The table holds calculated net spin moments per atom. It covers 11 crystals that contain cobalt. The method is vdW-DF2, and the program is SIESTA 5.4.2. The crystal structures were relaxed with PBEsol before these calculations. Mean atomic masses were not calculated by the method. They are taken from the formula.

```
crystal             mean atomic mass (u)  net moment per atom (μB)
CoNiPdPt (Pmmm)                    104.8                     0.832
Co3Cu3Bi2 (Amm2)                    98.2                     0.536
Co7Pd6Pt (P4/mmm)                   89.0                     1.096
Fe3Co4Pd4Pt (Pmm2)                  85.3                     1.432
Co3Cu3Sn2 (Amm2)                    75.6                     0.253
FeCo2Ni (Pmm2)                      58.1                     1.547
Fe3Co4Ni5 (P4/mmm)                  58.1                     1.436
FeCo2 (R3m)                         57.9                     1.867
Al2Co9Ge (P-3m1)                    54.7                     0.893
TiCo (P4/nmm)                       53.4                     0.477
CoNiB (Ima2)                        42.8                     0.157
```

Knowing the net spin moment per atom of a crystal here says little about its mean atomic mass. The mean net spin moment per atom is 1.571 μB for the 4 crystals that contain iron. For the remaining crystals it is 0.606 μB. Fe3Co4Pd4Pt and Fe3Co4Ni5 share almost the same net spin moment per atom: 1.432 μB against 1.436 μB. Their mean atomic mass differs clearly: 85.3 u against 58.1 u. The net spin moment per atom ranges from 0.157 μB for CoNiB to 1.867 μB for FeCo2.